The table below lists the change in volume per atom, distance to the site's neighbours and substitution energy of 10 carbon-doped crystals, all calculated with PET-MAD-S 1.6 in UPET.

```
crystal,crystal structure,defect,change in volume (%),mean distance to neighbours (Å),substitution energy (eV)
ZrHfN2,P4/mmm,"C-doped, cell of 32 atoms",0.5,2.26,1.3
Hf8N5,P-4m2,"C-doped, cell of 26 atoms",0.6,2.24,1.5
In2PN,R3m,"C-doped, cell of 28 atoms",0.3,2.23,2.0
W2MoN3,R32,"C-doped, cell of 24 atoms",0.4,2.18,0.0
TiMoN2,P-3m1,"C-doped, cell of 36 atoms",0.5,2.14,1.5
Mn2B,I4/mcm,"C-doped, cell of 24 atoms",-0.7,2.13,1.7
Si5Ge3,R3m,"C-doped, cell of 32 atoms",-4.1,2.03,1.7
Cu4SnN4,P-43m,"C-doped, cell of 36 atoms",0.2,2.03,1.1
TiB,Pnma,"C-doped, cell of 32 atoms",-1.1,1.74,0.1
MgB2,P6/mmm,"C-doped, cell of 72 atoms",-0.4,1.69,-0.1
```

Crystals with a larger distance to the site's neighbours tend to have a larger change in volume per atom as well, although the trend is not strict. C-doped Si5Ge3 and C-doped MgB2 are an example that does not fit. Although the distance to the site's neighbours of C-doped Si5Ge3 is larger (2.03 Å, versus 1.69 Å for C-doped MgB2), its change in volume per atom is smaller (-4.1 %, versus -0.4 %). C-doped In2PN and C-doped TiMoN2 likewise do not follow this pattern. With 2.23 Å, C-doped In2PN has a larger distance to the site's neighbours than C-doped TiMoN2, which has 2.14 Å, but the change in volume per atom of C-doped In2PN (0.3 %) is smaller than that of C-doped TiMoN2 (0.5 %). It helps to split the table in two. Of the crystals, 6 contain nitrogen, and their mean change in volume per atom is 0.4 %, whereas the other crystals have a mean of -1.6 %.